### Calculated mean nearest-neighbour distance and surface energy of films that contain indium

The table lists the mean nearest-neighbour distance and surface energy of 10 films that contain indium, which we calculate with PET-OMat-S in UPET.

| crystal | crystal structure | film | mean nearest-neighbour distance (Å) | surface energy (J/m²) |
|---|---|---|---|---|
| YSc2InN4(100) | I-4m2 | 4.6 Å | 2.1906 | 0.834 |
| YInN2(110) | P4/mmm | 7.2 Å | 2.3477 | 0.794 |
| In4As2PN(010) | Cm | 8.3 Å | 2.3798 | 0.444 |
| AlIn2AsP2(100) | Imm2 | 8.3 Å | 2.4508 | 0.615 |
| GaIn3P4(11-20) | R3m | 8.2 Å | 2.4827 | 0.567 |
| Al2Ga2InAs5(11-20) | R3m | 6.1 Å | 2.4895 | 0.591 |
| Ga2InAs3(11-20) | P3m1 | 8.2 Å | 2.5046 | 0.464 |
| InAs(10-10) | wurtzite | 14.9 Å | 2.6559 | 0.393 |
| GaIn2Sb2As(11-20) | P3m1 | 8.8 Å | 2.6808 | 0.379 |
| In3SbAs2(100) | I-4m2 | 6.6 Å | 2.7169 | 0.423 |

Crystals with a larger mean nearest-neighbour distance mostly have a lower surface energy. Al2Ga2InAs5(11-20) departs from this tendency. Its mean nearest-neighbour distance is larger than that of In4As2PN(010) (2.4895 Å against 2.3798 Å), but its surface energy is higher (0.591 J/m² against 0.444 J/m²). The mean nearest-neighbour distance spans from 2.1906 Å for YSc2InN4(100) to 2.7169 Å for In3SbAs2(100).